Below are volume per atom and band gap for 11 crystals that contain magnesium. These are calculated values, obtained with RPBE in VASP. The mean atomic mass needs no calculation. It is fixed by the formula. Calculated with RPBE, band gaps tend to come out smaller than measured. RPBE tends to overestimate volumes slightly. As a result, densities come out slightly low.

```
crystal               mean atomic mass (u)  volume per atom (Å³)  band gap (eV)
MgPbSe2 (P4/mmm)                      97.4                26.897          0.000
BaMg2Sb2 (P-3m1)                      85.9                34.158          0.935
Li4MgBi3 (I4/mmm)                     84.9                24.034          0.000
MgCdSe2 (R3m)                         73.7                29.418          1.323
BaMg2P2 (P-3m1)                       49.6                26.135          1.231
MgZn (Pmma)                           44.8                18.699          0.000
Li4Mg3Bi (Im-3m)                      38.7                21.302          0.000
Mg2CdO3 (P3m1)                        34.8                14.149          1.096
Mg3ZnS4 (Pm-3m)                       33.3                18.048          0.193
MgGeN2 (P2_1/c)                       31.2                13.160          2.136
Mg2Si (antifluorite)                  25.6                21.955          0.273
```

BaMg2Sb2 has the largest volume per atom in the table, at 34.158 Å³. MgGeN2 has the smallest, at 13.160 Å³. A larger volume per atom tends to go with a higher mean atomic mass. This is a tendency, not a strict rule. Mg2Si and Mg2CdO3 go against this tendency. Mg2Si has the larger volume per atom of the two (21.955 Å³ against 14.149 Å³). Yet its mean atomic mass is lower: 25.6 u against 34.8 u.